**Table of defect formation energy, maximum shift of a host atom and density of states near the Fermi level for point defects in crystals that contain scandium**

VASP calculations at the PBE level provide the defect formation energy, maximum shift of a host atom and density of states near the Fermi level listed here for 12 point defects in crystals that contain scandium.

```
crystal    crystal structure                                      defect  defect formation energy (eV)  max. shift of a host atom (Å)  DOS within 0.4 eV of the Fermi level (states/eV per atom)
ScAs               rock salt           Li interstitial, cell of 33 atoms                           0.5                          0.201                                                        0.2
Sc3TiN4                Pm-3m         Ti-on-Sc antisite, cell of 32 atoms                           0.3                          0.068                                                        0.2
ScSb               rock salt                Sc vacancy, cell of 31 atoms                           1.6                          0.043                                                        0.3
Sc2Pt3Si2               Pbam           Si interstitial, cell of 29 atoms                           3.0                          0.459                                                        0.3
Sc4Ir7Si6              Im-3m  Ir vacancy (6-fold site), cell of 33 atoms                           5.3                          0.078                                                        0.5
ScS                rock salt            C interstitial, cell of 33 atoms                           3.2                          0.919                                                        0.5
Sc3AlC                 Pm-3m          Al-on-C antisite, cell of 40 atoms                           6.2                          0.178                                                        0.5
ScAu3               P6_3/mmc           Sc interstitial, cell of 25 atoms                           1.0                          3.805                                                        0.5
ScNi2Si2              I4/mmm                Sc vacancy, cell of 24 atoms                           4.0                          0.052                                                        0.7
ScTaMo4                F-43m                Ta vacancy, cell of 23 atoms                           5.0                          0.018                                                        0.8
ScCu               CsCl type                Sc vacancy, cell of 31 atoms                           1.8                          0.130                                                        0.8
Sc3In               P6_3/mmc           Sc interstitial, cell of 25 atoms                           3.2                          0.658                                                        1.3
```

For this set of crystals, maximum shift of a host atom and defect formation energy vary without any clear connection. The largest maximum shift of a host atom in the table belongs to the Sc interstitial in ScAu3 (3.805 Å), the smallest to the Ta vacancy in ScTaMo4 (0.018 Å). Here the defects carry no charge, and atoms are exchanged with the pure elements in computing their energies.